Below are calculated values of the longitudinal speed of sound, formation energy, Young's modulus and Debye temperature for 18 crystals that contain germanium. The method is PET-OMat-S, and the program is UPET 0.3.1.

| crystal | longitudinal speed of sound (km/s) | formation energy (eV/atom) | Young's modulus (GPa) | elastic Debye temperature (K) |
|---|---|---|---|---|
| Zn4SiGe2SnN8 (P1) | 6.91 | -0.324 | 226.1 | 570.48 |
| Ge5SnN8 (I-4) | 6.89 | 0.035 | 210.1 | 541.90 |
| W3MoSi6Ge2 (C2/m) | 6.49 | -0.250 | 357.6 | 540.15 |
| Ti2TaVSi4Ge4 (C222) | 6.39 | -0.388 | 244.5 | 515.77 |
| VCo8Si2Ge (Pm) | 6.41 | -0.303 | 249.7 | 512.00 |
| Fe4Co2SiGe (P-4m2) | 6.48 | -0.268 | 241.6 | 500.13 |
| Ti2V2Si3Ge (Fmm2) | 6.59 | -0.376 | 157.5 | 468.96 |
| TiNi6Si3Ge3 (P-6m2) | 6.01 | -0.384 | 191.1 | 459.95 |
| Ti3CoPt2Si2Ge (Amm2) | 5.54 | -0.830 | 204.6 | 399.67 |
| Ta2NbGe6 (C222) | 5.22 | -0.269 | 229.3 | 394.63 |
| Si4Ge5Sn (I-4m2) | 5.41 | 0.056 | 107.4 | 371.53 |
| Ti2Ta2Si3Ge (Pmm2) | 5.21 | -0.361 | 152.2 | 355.17 |
| Si4GeSn3 (P-43m) | 4.99 | 0.142 | 92.1 | 328.89 |
| HfGeSn2N4 (Cm) | 4.47 | -0.362 | 112.5 | 328.46 |
| NiPdGe2 (Pmn2_1) | 4.61 | -0.329 | 116.0 | 304.40 |
| Cu4Hg2GeSnS8 (Amm2) | 4.20 | -0.292 | 63.7 | 253.72 |
| Pd2GePb (Pmn2_1) | 3.49 | -0.352 | 73.8 | 199.58 |
| Mg2Hg2GePb3As8 (C2) | 3.32 | -0.019 | 47.5 | 184.96 |

In most cases, a higher Debye temperature goes with a higher Young's modulus. The tendency fails for Zn4SiGe2SnN8 and VCo8Si2Ge. Of the two, Zn4SiGe2SnN8 has the higher Debye temperature, with 570.48 K against 512.00 K. But the Young's modulus of Zn4SiGe2SnN8 is lower: 226.1 GPa against 249.7 GPa. Ge5SnN8 is another exception. Its Debye temperature is higher than that of Fe4Co2SiGe, at 541.90 K against 500.13 K. Yet its Young's modulus is lower, at 210.1 GPa against 241.6 GPa. The mean Young's modulus is 202.2 GPa for the 11 crystals that contain silicon. It is 121.8 GPa for the remaining crystals.